# Computed band gaps for crystals that contain aluminium

We calculated the band gaps of 7 crystals that contain aluminium with HSEsol, using VASP 6.6.1, and collected the results in the table below. Relaxation of the structures was done separately, with r2SCAN+D3(BJ). Unlike the other columns, the mean atomic mass needs no calculation. The formula gives it.

```
crystal          band gap (eV)  mean atomic mass (u)
AlB3N4 (Pmm2)             3.85                    14
ScAlSe3 (P3m1)            2.12                    62
AlInSe2 (Cm)              2.11                    75
AlSe (C2/m)               1.89                    53
Al2TeSe (R3m)             1.62                    65
Al2TeSe (P-6m2)           1.54                    65
AlB3P4 (Pmm2)             0.55                    23
```

The mean atomic mass does not follow the band gap in any clear way. By band gap, AlB3N4 comes out on top with 3.85 eV and AlB3P4 at the bottom with 0.55 eV.